We take 11 crystals of three elements and compare their minimum direct gaps, calculated with PBE+U using Elk. Before these calculations, the structures had been relaxed with PBE. No calculation is needed for the mean atomic mass, since the formula fixes it.

| crystal | structure | mean atomic mass (u) | minimum direct gap (eV) |
|---|---|---|---|
| MgZnO2 | R-3m | 30.42 | 3.10 |
| HfPbO3 | cubic perovskite | 86.74 | 2.47 |
| PbZrO3 | cubic perovskite | 69.28 | 2.45 |
| SnPbO3 | cubic perovskite | 74.78 | 2.01 |
| Zn2SeS | P-4m2 | 60.45 | 1.74 |
| CdZnS2 | P-4m2 | 60.48 | 1.53 |
| ZnCdTe2 | P-4m2 | 108.25 | 0.85 |
| ZnCdSe2 | P-4m2 | 83.93 | 0.85 |
| Cd2SeS | P-4m2 | 83.96 | 0.70 |
| ZnSnO2 | R-3m | 54.02 | 0.51 |
| ZnHgS2 | P3m1 | 82.52 | 0.45 |

The minimum direct gap spans from ZnHgS2, at 0.45 eV, to MgZnO2, at 3.10 eV. Sorting by minimum direct gap does not put the mean atomic mass in any recognisable order. For the 3 crystals that contain lead, the mean minimum direct gap comes to 2.31 eV. The others average 1.22 eV.